This table gives calculated values of the band gaps for 12 crystals that contain indium, obtained with revPBE in Quantum ESPRESSO. The crystal structures were relaxed beforehand with PBEsol. The mean atomic mass is not a calculated result. It follows directly from the chemical formula.

```
crystal      structure  mean atomic mass (u)  band gap (eV)
Li4In2SbAs      P4/mmm                  56.8           0.00
InSn              R-3m                 116.8           0.00
InW3             Fm-3m                 166.6           0.00
Al3InCu2          Fmm2                  53.8           0.00
Li2InAs         P4/mmm                  50.9           0.00
AlInSbP           Pmm2                  73.6           0.36
Y2Sc4GaInN8         Pm                  40.9           0.71
Y2In3N5           R-3m                  59.2           1.28
ScInCu2O4         P2/m                  43.9           1.45
GaInO3             R3c                  46.5           1.88
ScInN2            R-3m                  46.9           1.94
Ga3InO6             R3                  42.0           2.33
```

The 3 crystals that contain oxygen have a mean band gap of 1.89 eV. For the others the mean is 0.48 eV. In most of the table, where the mean atomic mass is higher, the band gap is smaller. ScInN2 and Y2Sc4GaInN8 run against this tendency. Although the mean atomic mass of ScInN2 is higher, 46.9 u as against 40.9 u, its band gap (1.94 eV) is larger than that of Y2Sc4GaInN8 (0.71 eV).